Using VASP 6.6.1, I obtained the mean nearest-neighbour distance and formation energy of 11 crystals of space group Pm that contain antimony at the PBEsol level. These calculated values are listed in the table. I obtained the mean atomic mass from the chemical formula alone, not from the calculations.

```
crystal         mean atomic mass (u)  mean nearest-neighbour distance (Å)  formation energy (eV/atom)
AlBSbAs                         58.6                               2.2732                      0.1992
Cu3AgSb4S8                      65.1                               2.3476                     −0.2695
Ga3SbAsP                        72.8                               2.4244                     −0.2369
Al3SbAs3P                       57.3                               2.4576                     −0.2015
Al6Sb2As3P                      55.1                               2.4733                     −0.3060
Ga3In3Sb3AsP2                   88.0                               2.5059                     −0.1399
CuAu3Pd2Si3Sb                  107.3                               2.5466                     −0.1009
Al2Ga2In2Sb5As                  92.2                               2.6263                     −0.1050
Ge4Bi3SbSe10                   101.6                               2.6493                     −0.2413
AlGa3InSb5                      96.0                               2.6646                     −0.0889
Ca3Ag2AuSb2P                    89.7                               2.7952                     −0.7646
```

In this set, the mean nearest-neighbour distance is largest for Ca3Ag2AuSb2P and smallest for AlBSbAs, at 2.7952 Å and 2.2732 Å respectively. The mean nearest-neighbour distance and the mean atomic mass broadly go together in this table. A larger mean nearest-neighbour distance usually comes with a higher mean atomic mass. An exception is Ca3Ag2AuSb2P: its mean nearest-neighbour distance of 2.7952 Å is larger than that of CuAu3Pd2Si3Sb (2.5466 Å), but its mean atomic mass is lower, 89.7 u compared with 107.3 u.